**Table of crystals that contain sulfur with their maximum atomic spin moments**

The table lists the maximum atomic spin moments of 10 crystals that contain sulfur, calculated with optB88-vdW in SIESTA. We use crystal structures that rev-vdW-DF2 relaxed beforehand. Unlike the other columns, the mean atomic mass comes from the formula alone, not from the calculations.

| crystal | structure | mean atomic mass (u) | max. spin moment of an atom (μB) |
|---|---|---|---|
| VW3Se3S5 | P3m1 | 83.31 | 0.89 |
| ReWS4 | P-6m2 | 83.05 | 0.34 |
| FeBiSO2 | Pmm2 | 65.78 | 2.84 |
| VMoSe2S2 | P-6m2 | 61.49 | 0.70 |
| MoSn2S6 | C2/m | 58.41 | 0.50 |
| FeSbSO2 | Pmm2 | 48.33 | 2.59 |
| FeAsSO2 | Pmm2 | 38.96 | 2.24 |
| NiPS3 | C2/m | 37.17 | 1.06 |
| MnFeP2S6 | C2 | 36.51 | 4.06 |
| MnPS3 | C2/m | 36.42 | 4.43 |

The smallest maximum atomic spin moment belongs to ReWS4 (0.34 μB), the largest maximum atomic spin moment to MnPS3 (4.43 μB). Crystals with a higher mean atomic mass mostly have a smaller maximum atomic spin moment. FeBiSO2 runs against this tendency: its mean atomic mass is higher than that of NiPS3 (65.78 u against 37.17 u), yet its maximum atomic spin moment is larger (2.84 μB against 1.06 μB). If we average over the 3 crystals that contain phosphorus, we obtain a maximum atomic spin moment of 3.18 μB. The remaining crystals give 1.44 μB.